For 14 point defects in crystals that contain niobium, the change in volume per atom and distance to the site's neighbours given below were calculated with PET-MAD-S 1.6 using UPET.

```
crystal     crystal structure                      defect  change in volume (%)  mean distance to neighbours (Å)
HfNb2                   P-3m1                      25% Mn                -5.468                           3.0080
Nb2CN                    R-3m                      25% Ti                -2.948                           2.1782
YNb6Sn6                P6/mmm                    16.7% Al                -2.028                           2.8911
TaNb2C3                 P-3m1  Ti-doped, cell of 24 atoms                -1.022                           2.2122
Nb3Al                   Pm-3n  Si-doped, cell of 32 atoms                -0.575                           2.8587
Ta2NbVN4                 P3m1                     16.7% W                -0.229                           2.1677
Hf3Ta2NbC6               Pmm2                     8.33% N                -0.208                           2.2979
Ta2Nb2AsP3               Pmm2                    8.33% Si                 0.380                           2.5731
Ta2NbSiC2                I4mm  Hf-doped, cell of 30 atoms                 0.574                           2.2231
Nb2AsP                     Pc  Hf-doped, cell of 32 atoms                 0.643                           2.6307
Zr3NbC4                  R-3m   B-doped, cell of 32 atoms                 0.718                           2.3794
NbInC2                 P6_3mc   P-doped, cell of 32 atoms                 2.631                           2.4299
Nb2WCN2                  P3m1   S-doped, cell of 24 atoms                 3.481                           2.3497
TiTa2NbC4                Cmmm                      25% Ge                14.824                           2.4956
```

Of all entries, TiTa2NbC4 with 25% Ge has the largest change in volume per atom (14.824 %) and HfNb2 with 25% Mn has the smallest (-5.468 %). Knowing the change in volume per atom of a crystal in this table says little about its distance to the site's neighbours.